Calculated values of elastic constant C11 and shear modulus are given below for 9 crystals of space group P-62m. All calculations were performed with SevenNet-0 in SevenNet.

<table>
<tr><th>crystal</th><th>C11 (GPa)</th><th>shear modulus (GPa)</th></tr>
<tr><td>TaNb5C6</td><td>406.4</td><td>86</td></tr>
<tr><td>Zr3Co3Si2Ge</td><td>215.8</td><td>54</td></tr>
<tr><td>Hf2P</td><td>202.8</td><td>52</td></tr>
<tr><td>CoWGe</td><td>295.1</td><td>46</td></tr>
<tr><td>Mg2SnF6</td><td>94.9</td><td>22</td></tr>
<tr><td>CaAgAs</td><td>77.0</td><td>21</td></tr>
<tr><td>LaFeGe</td><td>57.9</td><td>16</td></tr>
<tr><td>YGaPb</td><td>62.5</td><td>6</td></tr>
<tr><td>Hf5Cd</td><td>102.5</td><td>6</td></tr>
</table>

Crystals with a higher shear modulus mostly have a higher elastic constant C11 as well. An exception is seen for CaAgAs and Hf5Cd: CaAgAs has the higher shear modulus of the two (21 GPa against 6 GPa), yet its elastic constant C11 is lower (77.0 GPa against 102.5 GPa).